### Crystals that contain tin, elastic constant C12, longitudinal speed of sound and Poisson's ratio

Below are 9 crystals that contain tin with their elastic constant C12, longitudinal speed of sound and Poisson's ratio. All values were calculated in VASP at the PBEsol level.

| crystal | C12 (GPa) | longitudinal speed of sound (km/s) | Poisson's ratio |
|---|---|---|---|
| Si7Sn (I-42m) | 57.11 | 7.186 | 0.2359 |
| Cr3Sn (Pm-3n) | 144.02 | 6.355 | 0.3059 |
| CdSnO3 (R-3) | 138.11 | 5.373 | 0.3578 |
| LuNi2Sn (Heusler) | 107.89 | 4.267 | 0.3413 |
| SnS2 (Fd-3m) | 28.67 | 4.205 | 0.2301 |
| SrGaSnH (P3m1) | 29.25 | 4.064 | 0.1957 |
| CaSnPbCl6 (P312) | 28.48 | 3.478 | 0.3601 |
| GeSnPb2 (P-4m2) | 20.67 | 2.862 | 0.3150 |
| Cs2SnBr6 (Fm-3m) | 8.14 | 2.058 | 0.2656 |

Range of elastic constant C12: from 8.14 GPa for Cs2SnBr6 up to 144.02 GPa for Cr3Sn. In crystals whose longitudinal speed of sound is higher, the elastic constant C12 is mostly higher.

Against the trend, Si7Sn has an elastic constant C12 of 57.11 GPa, lower than the 138.11 GPa of CdSnO3, even though its longitudinal speed of sound of 7.186 km/s is higher than the 5.373 km/s of CdSnO3. The longitudinal speed of sound hardly differs between LuNi2Sn (4.267 km/s) and SnS2 (4.205 km/s), yet the elastic constant C12 does: 107.89 GPa against 28.67 GPa.